Data brief: maximum gap near the Fermi level, maximum shift of a host atom and outward shift of the neighbours of point defects in crystals that contain phosphorus

The table lists the maximum gap near the Fermi level, maximum shift of a host atom and outward shift of the neighbours of 14 point defects in crystals that contain phosphorus, calculated with PBEsol in the unnamed code.

| crystal | crystal structure | defect | max. gap near the Fermi level (eV) | max. shift of a host atom (Å) | mean outward shift of neighbours (Å) |
|---|---|---|---|---|---|
| GaAlP2 | I-42d | Ga-on-Al antisite, cell of 32 atoms | 1.475 | 0.00 | 0.0 |
| NaLiAsPN4 | I-4 | P-on-Li antisite, cell of 32 atoms | 1.459 | 0.37 | 0.1 |
| Al4As3P | Amm2 | P-on-As antisite (site 2 of 2), cell of 64 atoms | 1.194 | 0.06 | -0.1 |
| Al3Ga2InAs2P4 | P1 | Ga-on-Al antisite (site 2 of 3), cell of 36 atoms | 1.293 | 0.01 | 0.0 |
| AlGa4As4P | Cm | Ga vacancy (site 4 of 4), cell of 29 atoms | 0.900 | 0.33 | -0.2 |
| Cd2PCl | R3m | Cd-on-P antisite, cell of 28 atoms | 0.645 | 0.92 | -0.1 |
| Al6GaP7 | Cm | P vacancy (site 6 of 7), cell of 41 atoms | 1.184 | 0.35 | -0.2 |
| Cu4SnP10 | R3m | Cu vacancy (3-fold site), cell of 29 atoms | 0.338 | 0.14 | -0.1 |
| AlGa2In3P6 | P31m | P-on-Ga antisite, cell of 36 atoms | 0.378 | 0.17 | 0.0 |
| Ga3As2P | Imm2 | As-on-Ga antisite (next to 2 As and 2 P), cell of 30 atoms | 0.554 | 0.20 | 0.1 |
| AlGa2InP4 | R3m | Al-on-Ga antisite (site 3 of 4), cell of 48 atoms | 0.966 | 0.00 | 0.0 |
| Ga2InP3 | P6_3mc | Ga-on-P antisite (next to 4 Ga), cell of 36 atoms | 0.257 | 0.08 | 0.1 |
| Al3Sb2P | Imm2 | Sb vacancy, cell of 29 atoms | 0.492 | 0.69 | -0.3 |
| Al2Ga4As3P3 | P1 | P-on-Ga antisite (site 2 of 4), cell of 36 atoms | 0.215 | 0.07 | 0.0 |

The maximum gap near the Fermi level of the Ga-on-Al antisite in GaAlP2 is the largest in the table, at 1.475 eV, and that of the P-on-Ga antisite in Al2Ga4As3P3 the smallest, at 0.215 eV. The maximum gap near the Fermi level does not follow the maximum shift of a host atom in any clear way here.